**A table of computed effective electron mass and minimum direct gap for crystals of space group I-42m**

This table gives computed effective electron mass and minimum direct gap for 15 crystals of space group I-42m. The calculations used PBEsol as implemented in SIESTA.

```
crystal     electron mass (mₑ)  minimum direct gap (eV)
Zr2HfSiO8                 1.39                    4.340
LaScAl2O6                 1.28                    3.088
LuScAl2O6                 1.16                    3.022
YScAl2O6                  1.03                    3.002
SrCaTi2O6                 0.80                    2.219
LaYGa2O6                  0.77                    3.671
Zr3HfO8                   0.76                    4.017
NaHf2BiO6                 0.46                    2.314
KHf2BiO6                  0.44                    2.244
ScAl2BiO6                 0.30                    2.581
Al4SeCN2                  0.20                    0.388
Na2CdSnSe4                0.18                    1.503
NaMg2AlTe4                0.18                    2.201
Mg2AlAgSe4                0.16                    1.800
Mg2AlAgTe4                0.14                    1.755
```

The effective electron mass reaches its maximum of 1.39 mₑ for Zr2HfSiO8. Its minimum, 0.14 mₑ, belongs to Mg2AlAgTe4. In most cases, the crystals with a larger minimum direct gap also have a larger effective electron mass.

Compare Zr3HfO8 with LuScAl2O6. The minimum direct gap is larger for Zr3HfO8 (4.017 eV against 3.022 eV). The effective electron mass is smaller for Zr3HfO8 (0.76 mₑ against 1.16 mₑ). The comparison of ScAl2BiO6 with SrCaTi2O6 gives another counterexample. For ScAl2BiO6, the minimum direct gap is 2.581 eV, and for SrCaTi2O6, it is 2.219 eV. Despite the larger minimum direct gap, ScAl2BiO6 has an effective electron mass of 0.30 mₑ, which is smaller than the 0.80 mₑ of SrCaTi2O6. SrCaTi2O6 and NaMg2AlTe4 nearly match in minimum direct gap (2.219 eV against 2.201 eV). In effective electron mass they differ clearly (0.80 mₑ against 0.18 mₑ).